For 9 sheets that contain sulfur we have calculated the electron affinity, ionisation energy and mean nearest-neighbour distance with LDA, using SIESTA 5.4.2, and the results are collected in the following table.

\begin{tabular}{lrrrr}
\hline
crystal & form & electron affinity (eV) & ionisation energy (eV) & mean nearest-neighbour distance (Å) \\
\hline
Sn3Se5S & single layer & 5.477 & 6.278 & 2.659 \\
SnSeS & single layer & 5.512 & 6.287 & 2.628 \\
ZrSnS4 & single layer & 6.485 & 6.520 & 2.543 \\
GaIn2Se2S & single layer & 4.270 & 6.138 & 2.487 \\
Ge2SeS & single layer & 3.566 & 4.623 & 2.465 \\
Ta2ZnS4 & single layer & 5.510 & 5.645 & 2.462 \\
Mo2Se3S & 2 layers & 4.136 & 5.077 & 2.457 \\
PtSeS & 2 layers & 4.881 & 5.252 & 2.417 \\
NbReMo2S8 & single layer & 4.447 & 6.126 & 2.383 \\
\hline
\end{tabular}

On the whole, the mean nearest-neighbour distance is larger where the ionisation energy is higher. This is a tendency, not a strict law. Exceptions exist, and NbReMo2S8 and Ge2SeS provide one. Although NbReMo2S8 has the higher ionisation energy of the two, 6.126 eV against 4.623 eV, its mean nearest-neighbour distance of 2.383 Å is smaller than that of Ge2SeS, 2.465 Å.